The values in the table were not taken from experiment but calculated with PET-OMat-S in UPET 0.3.1: they gave the change in volume per atom, substitution energy and distance to the site's neighbours of 15 cadmium-doped crystals that contain oxygen.

| crystal | crystal structure | defect | change in volume (%) | substitution energy (eV) | mean distance to neighbours (Å) |
|---|---|---|---|---|---|
| ZnSiO3 | R32 | Cd-doped, cell of 40 atoms | 2.10 | 1.507 | 2.13 |
| Al2GaInO6 | P-3m1 | Cd-doped, cell of 40 atoms | 4.04 | 6.900 | 2.15 |
| SrTiO3 | I4/mcm | Cd-doped, cell of 40 atoms | 3.34 | 9.761 | 2.17 |
| MgZnGeSnO6 | R3 | Cd-doped, cell of 40 atoms | 2.19 | 0.807 | 2.18 |
| Ba3In2O5F2 | I4/mmm | Cd-doped, cell of 24 atoms | 1.05 | 2.485 | 2.19 |
| KZn2BBr2O3 | R32 | Cd-doped, cell of 63 atoms | 1.04 | 0.761 | 2.20 |
| ScAlO3 | R3c | Cd-doped, cell of 40 atoms | 5.17 | 6.662 | 2.25 |
| Mg2ZnO3 | P-3m1 | Cd-doped, cell of 36 atoms | 2.24 | 1.094 | 2.25 |
| Al3GaO6 | R3 | Cd-doped, cell of 40 atoms | 2.90 | 3.829 | 2.26 |
| ScGaCu2O4 | P-3m1 | Cd-doped, cell of 32 atoms | 1.64 | 6.970 | 2.26 |
| Ca2SnO4 | Pbam | Cd-doped, cell of 28 atoms | 1.06 | 4.855 | 2.26 |
| LaYO3 | P3m1 | Cd-doped, cell of 30 atoms | 0.76 | 7.401 | 2.29 |
| Sc2O3 | C2/m | Cd-doped, cell of 45 atoms | 1.59 | 7.074 | 2.31 |
| HfSiO4 | I4_1/amd | Cd-doped, cell of 36 atoms | 2.02 | 11.849 | 2.34 |
| ScBiTeO2 | I4mm | Cd-doped, cell of 25 atoms | -1.04 | 0.117 | 2.43 |

- Comparing the columns for substitution energy and change in volume per atom revealed no clear tendency in either direction.
- The 4 crystals that contain zinc had a mean substitution energy of 1.042 eV, against 6.173 eV for the rest.
- At one end of the range stood Cd-doped HfSiO4, with a substitution energy of 11.849 eV, the highest substitution energy in the table. At the other end stood Cd-doped ScBiTeO2, with 0.117 eV.

The defects were neutral, and their energies were for atoms exchanged with the pure elements.